**Films that contain rhenium: calculated work function and density of states near the Fermi level**

For each of 11 films that contain rhenium, we calculated the work function and density of states near the Fermi level with PBE, using CP2K. The crystal structures used here had been relaxed beforehand with PBEsol.

```
crystal          crystal structure                     film  work function (eV)  DOS within 0.2 eV of the Fermi level (states/eV per atom)
IrRe3(100)                  I4/mmm                    3.9 Å               4.836                                                       1.40
MnGa2Ni4Re(100)                  –   8 Å, Re at the surface               4.902                                                       0.96
TaRe2(110)                  I4/mmm                    8.9 Å               4.887                                                       0.80
ReTe2(110)                    Pa-3                    4.6 Å               4.366                                                       0.80
PtRuRe2Si2(100)             Pmn2_1                    3.9 Å               4.784                                                       0.77
TaReTe2S2(110)                Imm2                    5.1 Å               4.804                                                       0.72
ReW2Mo4(0001)                    –  13 Å, Re at the surface               4.461                                                       0.65
ReSi(001)                    P2_13                    9.5 Å               4.702                                                       0.58
NbReSi(10-10)                P-62m                   17.7 Å               4.575                                                       0.56
Re2N(10-10)               P6_3/mmc                    4.9 Å               5.075                                                       0.54
ReMoTe2S2(110)                Imm2                   15.1 Å               4.676                                                       0.30
```

The density of states near the Fermi level ranges from 0.30 states/eV per atom for ReMoTe2S2(110) to 1.40 states/eV per atom for IrRe3(100). Knowing the work function of a crystal in this set tells us little about its density of states near the Fermi level.